# Calculated shear modulus and bulk modulus of crystals of space group C2/m

Calculations with PET-OMAD-S in UPET 0.3.1 give the shear modulus and bulk modulus of 8 crystals of space group C2/m, collected in the table. The column of mean atomic mass is derived from the formula alone.

```
crystal	shear modulus (GPa)	mean atomic mass (u)	bulk modulus (GPa)
GaAlSb2	24	85	57.13
Ca2Nb2O7	30	34	90.83
Cu2AgSn2	14	94	80.96
Y6ScGaN8	99	48	167.41
NbMo3N4	205	55	326.93
Al5Tl2	13	78	46.68
Pb6TeSe2S3	21	135	48.40
Na3LuY2S6	27	51	45.30
```

The bulk modulus spans from 45.30 GPa for Na3LuY2S6 to 326.93 GPa for NbMo3N4. Crystals with a higher shear modulus tend to have a higher bulk modulus as well. Compared with Cu2AgSn2, Na3LuY2S6 has a higher shear modulus, 27 GPa against 14 GPa, and nevertheless a lower bulk modulus, 45.30 GPa against 80.96 GPa.